Formation energy, elastic constant C12 and elastic constant C13 of crystals of space group R3m that contain selenium, computed values

Listed here are 7 crystals of space group R3m that contain selenium together with their formation energy, elastic constant C12 and elastic constant C13, which were computed with PET-MAD-S 1.6+D3(BJ) using UPET.

| crystal | formation energy (eV/atom) | C12 (GPa) | C13 (GPa) |
|---|---|---|---|
| Cd7Se3S4 | -0.80 | 50.26 | 42.53 |
| Mg5Se2S3 | -1.61 | 45.01 | 37.14 |
| MgCd4Te3Se2 | -0.72 | 31.84 | 30.17 |
| MgZn6Se7 | -0.94 | 41.74 | 35.21 |
| InBiTeSe2 | -0.46 | 57.74 | 20.41 |
| MoTeSe | -0.51 | 27.55 | 12.63 |
| BiSbSe3 | -0.37 | 22.32 | 23.23 |

The elastic constant C13 and the formation energy tend to move in opposite directions: where the elastic constant C13 is higher, the formation energy is mostly lower. BiSbSe3 and MoTeSe go against this: BiSbSe3 has the higher elastic constant C13 of the two (23.23 GPa against 12.63 GPa), yet its formation energy is higher (-0.37 eV/atom against -0.51 eV/atom). The formation energy is highest for BiSbSe3, at -0.37 eV/atom, and lowest for Mg5Se2S3, at -1.61 eV/atom. Averaged over the 3 entries that contain magnesium, the formation energy is -1.09 eV/atom, compared with -0.54 eV/atom for the rest.